We calculated the shear modulus and lattice parameter a of 10 crystals of space group Fm-3m that contain oxygen with r2SCAN. The runs were done in VASP 6.6.1. The table below collects the results.

```
crystal    shear modulus (GPa)  a (Å)
Ba6GeSnO2                 28.0  10.84
Ba2GaOsO6                 91.4   8.02
Sr2FeRuO6                 93.4   7.87
BaSrNb2O6                 93.1   8.14
Ba2MnTeO6                 69.2   8.22
Ba2AlOsO6                102.1   7.92
Ba2NiWO6                  70.9   8.08
Ba2YNbO6                  85.0   8.46
Ba2InOsO6                 85.7   8.25
BaGe2PbO6                119.5   7.77
```

In most cases, the crystals with a larger lattice parameter a have a lower shear modulus. The trend does not hold for Ba2YNbO6 and Ba2MnTeO6. Ba2YNbO6 has a lattice parameter a of 8.46 Å, which is larger than the 8.22 Å of Ba2MnTeO6. Its shear modulus of 85.0 GPa is still higher than the 69.2 GPa of Ba2MnTeO6. The comparison of Ba2InOsO6 with Ba2NiWO6 gives another counterexample. For Ba2InOsO6, the lattice parameter a is 8.25 Å, and for Ba2NiWO6, it is 8.08 Å. Despite the larger lattice parameter a, Ba2InOsO6 has a shear modulus of 85.7 GPa, which is higher than the 70.9 GPa of Ba2NiWO6. Moving one element down its group gives Ba2AlOsO6 102.1 GPa, Ba2GaOsO6 91.4 GPa, Ba2InOsO6 85.7 GPa. The shear modulus decreases steadily. The shear modulus reaches its maximum of 119.5 GPa for BaGe2PbO6. Its minimum, 28.0 GPa, belongs to Ba6GeSnO2.